I calculated the band gaps of 8 crystals that contain tin with PBE, using VASP, and put the results in the table below. I took the crystal structures from an earlier relaxation with rVV10 and did not relax them again. The mean atomic mass column comes straight from the chemical formula, not from the calculations.

| crystal | structure | mean atomic mass (u) | band gap (eV) |
|---|---|---|---|
| GeSnTe2 | Pmn2_1 | 111.6 | 0.222 |
| Sn4TeSeS2 | Pm | 93.2 | 0.535 |
| Ge2Sn2TeSe2S | Pm | 87.5 | 0.486 |
| GeSnSe2 | Pmc2_1 | 87.3 | 0.666 |
| GeSnSe2 | Pmn2_1 | 87.3 | 0.538 |
| GeSnS2 | Pmn2_1 | 63.9 | 0.886 |
| GeSn3O4 | Cm | 61.6 | 1.367 |
| SnSO4 | Pnma | 35.8 | 3.754 |

The band gap ranges from 0.222 eV for GeSnTe2 up to 3.754 eV for SnSO4. In general, the band gap goes down as the mean atomic mass goes up. Where the mean atomic mass is higher, the band gap tends to be smaller. I'd point to Sn4TeSeS2 and Ge2Sn2TeSe2S as one exception. The mean atomic mass is 93.2 u for Sn4TeSeS2 and 87.5 u for Ge2Sn2TeSe2S, while the band gap is 0.535 eV for Sn4TeSeS2 and 0.486 eV for Ge2Sn2TeSe2S, so the band gap of Sn4TeSeS2 is larger despite its higher mean atomic mass. In the series GeSnS2 0.886 eV, GeSnSe2 (Pmn2_1) 0.538 eV, GeSnTe2 0.222 eV, where only one element changes down a group, the band gap decreases each time. Measured band gaps are usually larger than those from PBE.